Overview of mean nearest-neighbour distance and surface energy in films with (100) faces

Below are the mean nearest-neighbour distance and surface energy of 8 films with (100) faces. Every value was computed with MACE-MPA-0 using MACE.

| crystal | crystal structure | film | mean nearest-neighbour distance (Å) | surface energy (J/m²) |
|---|---|---|---|---|
| HfNi2Si2(100) | I4/mmm | 3.7 Å | 2.3257 | 2.0 |
| Zr2Pd(100) | I4/mmm | 8.3 Å | 2.8702 | 1.8 |
| HfO2(100) | rutile | 12.1 Å | 2.0375 | 1.1 |
| RbRuMoAs2(100) | I-4m2 | 3.9 Å | 2.6710 | 0.9 |
| SrAl4(100) | I4/mmm | 8.9 Å | 2.7992 | 0.8 |
| Si3Ge2C(100) | I-4m2 | 9.1 Å | 2.1412 | 0.8 |
| GaIn2As3(100) | Imm2 | 4.2 Å | 2.5098 | 0.4 |
| Cd3Se2S(100) | Imm2 | 6.5 Å | 2.5669 | 0.3 |

Knowing the surface energy of a crystal in this table tells one little about its mean nearest-neighbour distance. Of all the entries, HfNi2Si2(100) comes out with the highest surface energy (2.0 J/m²) and Cd3Se2S(100) with the lowest surface energy (0.3 J/m²).